## Ionisation energy and minimum direct gap across films with (11-20) faces

These are calculated values, not measured ones: ionisation energy and minimum direct gap for 12 films with (11-20) faces, computed with PBEsol using SIESTA. These runs start from structures that had already been relaxed with PBE.

| crystal | crystal structure | film | ionisation energy (eV) | minimum direct gap (eV) |
|---|---|---|---|---|
| LaYSb2(11-20) | R-3m | 4.5 Å | 4.00 | 0.9 |
| AlIn2Sb2As(11-20) | P3m1 | 9.0 Å | 4.71 | 1.0 |
| ZnSiN2(11-20) | P3m1 | 13.8 Å | 4.95 | 0.9 |
| BeGeAs2(11-20) | R3m | 7.7 Å | 5.03 | 0.7 |
| GaInAsP(11-20) | R3m | 8.3 Å | 5.06 | 1.3 |
| In4P3N(11-20) | R3m | 8.1 Å | 5.21 | 0.9 |
| AgInTe2(11-20) | R3m | 4.7 Å | 5.43 | 1.5 |
| GaAlN2(11-20) | P3m1 | 4.8 Å | 5.46 | 1.5 |
| AlInCdO4(11-20) | R3m | 8.4 Å | 5.79 | 1.1 |
| KSbO3(11-20) | R-3 | 8.2 Å | 5.97 | 2.1 |
| Mg2SeS(11-20) | P3m1 | 10.3 Å | 6.10 | 3.0 |
| MgSiO3(11-20) | R3c | 4.9 Å | 6.23 | 3.2 |

There is a tendency for the minimum direct gap to be larger where the ionisation energy is higher. BeGeAs2(11-20) and LaYSb2(11-20) go against this: the ionisation energy of BeGeAs2(11-20) is higher (5.03 eV against 4.00 eV), yet its minimum direct gap is smaller (0.7 eV against 0.9 eV). BeGeAs2(11-20) sits at the low end with a minimum direct gap of 0.7 eV, and MgSiO3(11-20) at the high end with 3.2 eV. For the 3 crystals that contain oxygen, the mean minimum direct gap comes to 2.1 eV, compared with 1.3 eV for all other entries.